The table below lists the density of states near the Fermi level and Debye temperature of 8 crystals that contain titanium, calculated with HSE06 in the unnamed plane-wave code.

<table>
<tr><th>crystal</th><th>structure</th><th>DOS within 0.2 eV of the Fermi level (states/eV per atom)</th><th>elastic Debye temperature (K)</th></tr>
<tr><td>Ti2TaSi2</td><td>P4/mbm</td><td>0.32</td><td>539.5</td></tr>
<tr><td>HfTiAl4</td><td>F-43m</td><td>0.21</td><td>548.2</td></tr>
<tr><td>Ti3C2N</td><td>I4/mmm</td><td>0.19</td><td>1026.7</td></tr>
<tr><td>Ti3VC4</td><td>I4/mmm</td><td>0.22</td><td>1012.3</td></tr>
<tr><td>TiAl5Co</td><td>P4/mmm</td><td>0.26</td><td>612.1</td></tr>
<tr><td>TiAl5Ir</td><td>P4/mmm</td><td>0.30</td><td>472.1</td></tr>
<tr><td>TiAlAg2</td><td>P4/mmm</td><td>0.39</td><td>316.0</td></tr>
<tr><td>TiRh7</td><td>Fm-3m</td><td>0.82</td><td>527.4</td></tr>
</table>

Of the crystals in the table, Ti3C2N has the highest Debye temperature (1026.7 K) and TiAlAg2 the lowest Debye temperature (316.0 K). The Debye temperature and the density of states near the Fermi level broadly move in opposite directions. A crystal with a higher Debye temperature will usually have a lower density of states near the Fermi level, though not always.

The trend does not hold everywhere. Compare Ti2TaSi2 and TiAl5Ir, with a Debye temperature of 539.5 K and 472.1 K respectively. Although Ti2TaSi2 has the higher Debye temperature, its density of states near the Fermi level of 0.32 states/eV per atom is higher than the 0.30 states/eV per atom found for TiAl5Ir. Averaged over the 4 crystals that contain aluminium, the Debye temperature is 487.1 K. The remaining crystals average 776.5 K.